For 11 crystals of two elements, I give the minimum direct gap and formation energy below. These are calculated values, obtained with SCAN as implemented in VASP.

| crystal | structure | minimum direct gap (eV) | formation energy (eV/atom) |
|---|---|---|---|
| Si13C | R3 | 1.59 | 0.05 |
| OsSe2 | Pnnm | 0.93 | −0.21 |
| B2O3 | Cmc2_1 | 9.60 | −2.62 |
| AgI | rock salt | 2.93 | −0.34 |
| Si2Ge | I4_1/amd | 0.68 | 0.01 |
| MnN | zinc blende | 0.59 | −0.28 |
| AlN | zinc blende | 4.91 | −1.69 |
| Cs2O | Pnnm | 1.56 | −1.10 |
| SnC3 | P-4m2 | 0.87 | 1.53 |
| SnS2 | Fd-3m | 1.57 | −0.47 |
| HfO2 | rutile | 4.44 | −3.88 |

Where the formation energy is higher, the minimum direct gap is usually smaller. I note an exception in Si13C and MnN. The formation energy is 0.05 eV/atom for Si13C and −0.28 eV/atom for MnN, and the minimum direct gap is 1.59 eV and 0.59 eV, so the minimum direct gap of Si13C is larger. I find another exception in AgI and Cs2O: AgI has the higher formation energy of the two (−0.34 eV/atom versus −1.10 eV/atom) and still shows a larger minimum direct gap (2.93 eV versus 1.56 eV). Mean formation energy: −2.53 eV/atom for the 3 crystals that contain oxygen, −0.17 eV/atom for all others.